This page gives calculated density of states near the Fermi level, work function and net spin moment per atom for 7 films that contain chromium. The calculations were done in CP2K at the LDA level. We relaxed the structures with PBEsol first and then ran the calculations on them.

| crystal | crystal structure | film | DOS within 0.2 eV of the Fermi level (states/eV per atom) | work function (eV) | net moment per atom (μB) |
|---|---|---|---|---|---|
| CrTe(10-10) | NiAs type | 7.0 Å | 0.457 | 4.601 | 1.95 |
| CrMo3C2N2(11-20) | P-3m1 | 4.2 Å | 0.749 | 4.520 | 0.07 |
| CrSn2(0001) | P6_422 | 7.4 Å | 0.740 | 4.410 | 1.12 |
| CrB2(11-20) | P6/mmm | 7.4 Å | 0.612 | 5.808 | 0.15 |
| Ti3V10Cr2C10(11-20) | – | 7 Å, Cr at the surface | 0.748 | 4.191 | 0.13 |
| CrSb(10-10) | NiAs type | 10.3 Å | 0.500 | 4.994 | 1.44 |
| CrO2(100) | P4_2/mnm | 8.8 Å | 0.377 | 6.246 | 0.67 |

On the whole, the density of states near the Fermi level and the net spin moment per atom move in opposite directions: a higher density of states near the Fermi level tends to come with a smaller net spin moment per atom. CrSb(10-10) and CrO2(100) go the other way. Although the density of states near the Fermi level of CrSb(10-10) (0.500 states/eV per atom) is higher than that of CrO2(100) (0.377 states/eV per atom), the net spin moment per atom of CrSb(10-10) (1.44 μB) is larger than that of CrO2(100) (0.67 μB). The density of states near the Fermi level hardly differs between CrSn2(0001) (0.740 states/eV per atom) and Ti3V10Cr2C10(11-20) (0.748 states/eV per atom). The net spin moment per atom does, though: 1.12 μB for CrSn2(0001), 0.13 μB for Ti3V10Cr2C10(11-20).